The table summarizes PBE results from VASP 6.6.1 for the formation energy and volume per atom of 9 crystals that contain chromium. Only the mean atomic mass is not computed here. It is fixed by the formula of each crystal.

| crystal | structure | mean atomic mass (u) | formation energy (eV/atom) | volume per atom (Å³) |
|---|---|---|---|---|
| SrCrGa3 | P2_1/m | 69.76 | −0.17 | 21.5 |
| ErCr6Pb6 | Cmmm | 132.50 | 0.37 | 21.4 |
| NbVCrN3 | P-62c | 39.64 | −0.89 | 10.1 |
| MgZnCr2O8 | P2 | 26.81 | −1.73 | 10.4 |
| Mn3Cr2Fe | Amm2 | 54.11 | 0.12 | 11.2 |
| SmCr4Si | Cmmm | 64.40 | 0.08 | 15.3 |
| CrCo10Cu4Sn5 | R-3m | 74.45 | 0.08 | 13.2 |
| CrPbP | P2_1/c | 96.72 | 0.13 | 20.5 |
| Y4Cr3B6 | R-3m | 44.34 | −0.36 | 13.9 |

Broadly, crystals with a higher mean atomic mass also tend to have a higher formation energy. Still, there are departures from the trend, such as SrCrGa3 and Mn3Cr2Fe. Here SrCrGa3 has the higher mean atomic mass, at 69.76 u against 54.11 u, while its formation energy is lower, at −0.17 eV/atom against 0.12 eV/atom. The formation energy spans from −1.73 eV/atom for MgZnCr2O8 up to 0.37 eV/atom for ErCr6Pb6. As a rule, volumes from PBE come out a little larger than measured, which makes the densities a little too low.